The table below holds 9 crystals of space group Pm. Its columns give the minimum direct gaps. The values come from calculations with revTPSS in VASP 6.6.1. These calculations use structures that were relaxed with PBEsol. Note the difference in origin: the mean atomic mass is set by the formula, while the other values are calculated.

\begin{tabular}{lrr}
\hline
crystal & minimum direct gap (eV) & mean atomic mass (u) \\
\hline
BaPbC2S2N2Cl2 & 3.2 & 53.2 \\
BaSrTi2O6 & 2.4 & 41.7 \\
AlGaIn2P4 & 1.3 & 56.3 \\
Si2GeSn3N8 & 1.2 & 42.6 \\
AlGaIn2N4 & 0.8 & 47.8 \\
HfWO5 & 0.7 & 63.2 \\
Pb4Te3S & 0.5 & 155.5 \\
AlGaIn2As4 & 0.4 & 78.3 \\
Ga3InAs3P & 0.4 & 72.5 \\
\hline
\end{tabular}

The series AlGaIn2N4 0.8 eV, AlGaIn2P4 1.3 eV, AlGaIn2As4 0.4 eV replaces one element by the next one down its group. The minimum direct gap shows no steady trend along it. Crystals with a higher mean atomic mass mostly have a smaller minimum direct gap. This is a tendency, not a strict rule. BaPbC2S2N2Cl2 and Si2GeSn3N8 do not fit the tendency. BaPbC2S2N2Cl2 has a higher mean atomic mass (53.2 u, against 42.6 u for Si2GeSn3N8). Its minimum direct gap is larger all the same (3.2 eV, against 1.2 eV).